This table covers 7 films that contain antimony. For each, it gives the ionisation energy, electron affinity and minimum direct gap, calculated with r2SCAN+D4 in VASP 6.6.1. The structures come from an earlier relaxation with r2SCAN.

```
crystal         crystal structure    film  ionisation energy (eV)  electron affinity (eV)  minimum direct gap (eV)
NaMgSb(101)                P4/nmm  11.8 Å                   4.863                   3.942                     0.93
SbAs(11-20)                   R3m   6.1 Å                   5.070                   4.528                     0.96
Ga3Sb2As(100)               I-4m2   4.2 Å                   5.011                   4.009                     1.00
AlIn2SbP2(010)               Imm2   4.3 Å                   4.668                   3.421                     1.25
Al2InSb3(100)               I-4m2   4.4 Å                   5.179                   3.675                     1.50
KAgSb2S4(100)                  C2  17.1 Å                   5.128                   3.621                     1.51
MgSb2O6(100)             P4_2/mnm   7.0 Å                   8.555                   6.188                     2.37
```

The minimum direct gap ranges from 0.93 eV for NaMgSb(101) to 2.37 eV for MgSb2O6(100). In most cases, a higher ionisation energy goes with a larger minimum direct gap. An exception is SbAs(11-20). Its ionisation energy of 5.070 eV is higher than the 4.668 eV of AlIn2SbP2(010). Its minimum direct gap of 0.96 eV is smaller than the 1.25 eV of AlIn2SbP2(010).